The entries in the table are the effective hole mass and minimum direct gap of 11 crystals that contain oxygen, computed with PW91 in VASP 6.6.1. These calculations start from structures relaxed with r2SCAN, not with the method used for the properties themselves.

| crystal | structure | hole mass (mₑ) | minimum direct gap (eV) |
|---|---|---|---|
| VAgO3 | Fd-3m | 0.749 | 1.0 |
| Sr2NbAlO6 | P4/mmm | 1.255 | 1.1 |
| Si3Sn9O16 | C222 | 1.729 | 1.3 |
| BaCu2O2 | I4_1/amd | 0.923 | 1.4 |
| TaAgO3 | Fd-3m | 1.096 | 1.6 |
| Ge3Sn9O16 | C222 | 1.319 | 1.6 |
| La2MgTiO6 | P4/mmm | 0.949 | 1.9 |
| Hf2TiO6 | P-3m1 | 0.706 | 1.9 |
| Zn2SiSnO6 | R3 | 2.151 | 2.6 |
| LaScO3 | C2/m | 1.681 | 3.2 |
| Hf2SnO6 | P-3m1 | 0.985 | 3.2 |

The effective hole mass does not follow the minimum direct gap in any recognisable way here.